## Calculated density, minimum optical phonon frequency and bulk modulus for crystals that contain rubidium

Using UPET 0.3.1 and PET-OMat-S, we determined the density, minimum optical phonon frequency and bulk modulus of 6 crystals that contain rubidium. The table summarizes these results.

| crystal | density (g/cm³) | min. optical phonon at Γ (cm⁻¹) | bulk modulus (GPa) |
|---|---|---|---|
| RbLaSi4 (Pmmm) | 3.40 | 59.0 | 32.29 |
| RbNaNbSe2 (P3m1) | 4.17 | 51.6 | 22.31 |
| RbScCuN2 (P-4m2) | 3.87 | 47.7 | 52.51 |
| Cs3RbCl4 (Cmmm) | 3.61 | 26.1 | 14.93 |
| RbTaBr3 (P6_3/mmc) | 5.32 | -132.9 | 15.64 |
| Rb3NaH4 (Pmmm) | 2.42 | -243.3 | 13.05 |

A higher bulk modulus was, as a rule, accompanied by a higher minimum optical phonon frequency. Against this tendency, the bulk modulus of RbScCuN2 (52.51 GPa) exceeded that of RbLaSi4 (32.29 GPa), while the minimum optical phonon frequency of RbScCuN2, at 47.7 cm⁻¹, was lower than that of RbLaSi4, at 59.0 cm⁻¹. The highest bulk modulus in the table was found for RbScCuN2, at 52.51 GPa, and the lowest for Rb3NaH4, at 13.05 GPa. In the phonon table, negative frequencies denoted imaginary modes, which indicated that the structure was not stable in this form.